Calculated density of states near the Fermi level and maximum atomic spin moment for point defects in crystals that contain iron

Here are 12 point defects in crystals that contain iron with their density of states near the Fermi level and maximum atomic spin moment, calculated with PBEsol using VASP.

| crystal | crystal structure | defect | DOS within 0.4 eV of the Fermi level (states/eV per atom) | max. spin moment of an atom (μB) |
|---|---|---|---|---|
| GeFe2O4 | spinel | O vacancy, cell of 27 atoms | 0.360 | 3.6 |
| MnFeCo2Ni4 | Pmm2 | 12.5% Cu | 0.979 | 3.1 |
| Fe2Co3Pt3 | P-4m2 | 25% Cu | 1.027 | 2.9 |
| FeNi6Pt | P4/mmm | Co-doped, cell of 32 atoms | 1.193 | 2.8 |
| Fe7Co4Ni3 | P4/mmm | 7.14% Zn | 0.999 | 2.7 |
| FeIr4 | I4/m | Cu-doped, cell of 30 atoms | 0.957 | 2.4 |
| AlFe3 | Fm-3m | Al-on-Fe antisite (next to 4 Al and 4 Fe), cell of 32 atoms | 0.944 | 2.3 |
| MnFe6Co | Amm2 | Mn vacancy, cell of 31 atoms | 1.072 | 2.3 |
| Fe | bcc | Co-doped, cell of 32 atoms | 0.922 | 2.2 |
| Mn3Fe5 | Im-3m | Fe vacancy (next to 8 Fe), cell of 31 atoms | 1.431 | 2.0 |
| Li3FeN2 | Ibam | Li-on-Fe antisite, cell of 24 atoms | 0.338 | 1.7 |
| Ga4FeCo3 | P4/mmm | 25% Al | 0.671 | 0.3 |

- As far as this table goes, knowing the density of states near the Fermi level tells you little about the maximum atomic spin moment.
- The 3 crystals that contain manganese have a mean density of states near the Fermi level of 1.161 states/eV per atom, and the others one of 0.823 states/eV per atom.
- The Fe vacancy in Mn3Fe5 has the highest density of states near the Fermi level in the table, at 1.431 states/eV per atom, and the Li-on-Fe antisite in Li3FeN2 the lowest, at 0.338 states/eV per atom.